Below are 8 barium-doped crystals that contain oxygen with their distance to the site's neighbours, change in volume per atom and maximum gap near the Fermi level, as calculated using VASP with PBE.

```
crystal	crystal structure	defect	mean distance to neighbours (Å)	change in volume (%)	max. gap near the Fermi level (eV)
LaYScAlO6	R3	Ba-doped, cell of 40 atoms	2.5401	1.092	4.460
La2AlGaO6	R-3	Ba-doped, cell of 30 atoms	2.6634	1.512	4.245
LuY3O6	R3	Ba-doped, cell of 30 atoms	2.6980	3.032	4.216
SrHfO3	Imma	Ba-doped, cell of 30 atoms	2.7731	1.022	3.968
Sr2ZrSnO6	I4/m	Ba-doped, cell of 30 atoms	2.8270	1.077	3.803
Sr2HfO4	Pbam	Ba-doped, cell of 28 atoms	2.7032	1.906	3.370
KNbSO2	P4mm	Ba-doped, cell of 30 atoms	2.9562	-0.076	1.825
Sr3HfTi2O9	P4/mmm	Ba-doped, cell of 30 atoms	2.8546	1.083	1.727
```

As a general tendency, a larger distance to the site's neighbours goes with a smaller maximum gap near the Fermi level in this table. Compare Ba-doped SrHfO3 with Ba-doped Sr2HfO4. The distance to the site's neighbours of Ba-doped SrHfO3 is larger (2.7731 Å against 2.7032 Å), yet its maximum gap near the Fermi level (3.968 eV) is larger than that of Ba-doped Sr2HfO4 (3.370 eV). At the top of the maximum gap near the Fermi level range sits Ba-doped LaYScAlO6 with 4.460 eV. At the bottom is Ba-doped Sr3HfTi2O9 with 1.727 eV.